Computed formation energy and maximum atomic spin moment for crystals of space group Imma

Using VASP at the PBE level, I obtained the formation energy and maximum atomic spin moment of 10 crystals of space group Imma, as listed below. The column of mean atomic mass needs no calculation, since the formula determines it.

| crystal | formation energy (eV/atom) | mean atomic mass (u) | max. spin moment of an atom (μB) |
|---|---|---|---|
| LaMnFe | 0.155 | 83 | 2.64 |
| ScVW | 0.110 | 93 | 0.51 |
| CoPd | 0.089 | 83 | 1.91 |
| MnFeNi5Pt | -0.155 | 75 | 3.44 |
| YMn2Al2 | -0.192 | 51 | 0.00 |
| Co2PtO4 | -0.625 | 54 | 2.44 |
| ZnCrAlS4 | -0.892 | 39 | 2.86 |
| Co2RuO4 | -0.895 | 40 | 2.31 |
| ZnFeNiO4 | -1.177 | 35 | 1.40 |
| TaCo2O4 | -1.549 | 52 | 2.34 |

In most cases, the crystal with the higher formation energy also has the higher mean atomic mass. Not every pair follows this. For ZnCrAlS4 the formation energy is -0.892 eV/atom and for TaCo2O4 it is -1.549 eV/atom, so ZnCrAlS4 has the higher formation energy, yet the mean atomic mass of ZnCrAlS4, 39 u, is lower than that of TaCo2O4, 52 u. Split into two groups, the table gives a mean formation energy of -1.062 eV/atom for the 4 crystals that contain oxygen and -0.147 eV/atom for all others.